**Crystals of three elements and their calculated minimum optical phonon frequency, longitudinal speed of sound, mean nearest-neighbour distance and elastic constant C44**

Calculations with PET-MAD-S 1.6 in UPET give the minimum optical phonon frequency, longitudinal speed of sound, mean nearest-neighbour distance and elastic constant C44 listed below for 10 crystals of three elements.

| crystal | min. optical phonon at Γ (cm⁻¹) | longitudinal speed of sound (km/s) | mean nearest-neighbour distance (Å) | C44 (GPa) |
|---|---|---|---|---|
| TiZnBr6 (R-3) | −37 | 3.2 | 2.53 | 14 |
| Ga5SbAs6 (P31m) | 47 | 3.7 | 2.49 | 18 |
| Si4Ge5Sn (I-4m2) | 57 | 5.4 | 2.43 | 51 |
| YSc2P3 (P4/mmm) | 68 | 7.0 | 2.68 | 57 |
| Ta4NbC5 (R-3m) | 75 | 5.7 | 2.23 | 200 |
| Zr4SeS7 (R3m) | 62 | 4.6 | 2.58 | 26 |
| AlIn4P5 (R3m) | 40 | 5.1 | 2.49 | 29 |
| TaVSi2 (R-3m) | 156 | 5.7 | 2.47 | 121 |
| BaCuTe2 (P4/nmm) | 32 | 3.0 | 2.83 | 12 |
| Y3ScP4 (Pm-3m) | 96 | 6.3 | 2.80 | 47 |

The table shows a tendency for the longitudinal speed of sound to be higher in crystals whose elastic constant C44 is higher. The tendency does not hold for every pair. For Ta4NbC5, the elastic constant C44 is higher than for YSc2P3 (200 GPa and 57 GPa), but the longitudinal speed of sound is lower (5.7 km/s and 7.0 km/s). The elastic constant C44 ranges from 12 GPa for BaCuTe2 to 200 GPa for Ta4NbC5. Where the table gives a negative phonon frequency, the frequency is in fact imaginary. This means the structure cannot be regarded as stable in this form.